# Crystals that contain selenium and their calculated mean nearest-neighbour distance, effective hole mass, density and band gap

Below, mean nearest-neighbour distance, effective hole mass, density and band gap for 10 crystals that contain selenium. All of it was calculated in GPAW 26.7.0 at the PBEsol level.

| crystal | structure | mean nearest-neighbour distance (Å) | hole mass (mₑ) | density (g/cm³) | band gap (eV) |
|---|---|---|---|---|---|
| NaInSe2 | I-42d | 2.66 | 0.47 | 4.1 | 1.402 |
| Sc2Se3 | P-3m1 | 2.63 | 0.63 | 4.5 | 1.050 |
| MgCd2TeSe2 | P3m1 | 2.63 | 0.27 | 5.0 | 0.647 |
| Li2MgSnSe4 | Pc | 2.53 | 0.55 | 3.8 | 1.842 |
| Al3InHg2Se8 | C2 | 2.46 | 0.30 | 5.6 | 1.264 |
| Li2AlInSe4 | I-4 | 2.46 | 0.53 | 4.0 | 2.161 |
| AlGaIn2SeS3 | Pm | 2.45 | 0.48 | 4.8 | 1.076 |
| Zn4SeS3 | Pm | 2.33 | 0.37 | 4.5 | 1.763 |
| GaCuSeS | I2_12_12_1 | 2.32 | 0.18 | 5.0 | 0.409 |
| SrTiSeO2 | Pmm2 | 2.18 | 0.33 | 4.7 | 1.196 |

Li2AlInSe4 has the largest band gap in the table, 2.161 eV, while GaCuSeS has the smallest, 0.409 eV. Band gap and density roughly move against each other: where the band gap is larger, the density is mostly lower. The trend fails for Al3InHg2Se8 and Sc2Se3. Al3InHg2Se8 leads in band gap, 1.264 eV to 1.050 eV, and yet its density of 5.6 g/cm³ is higher than the 4.5 g/cm³ of Sc2Se3. With PBEsol, calculated band gaps tend to come out smaller than the measured values.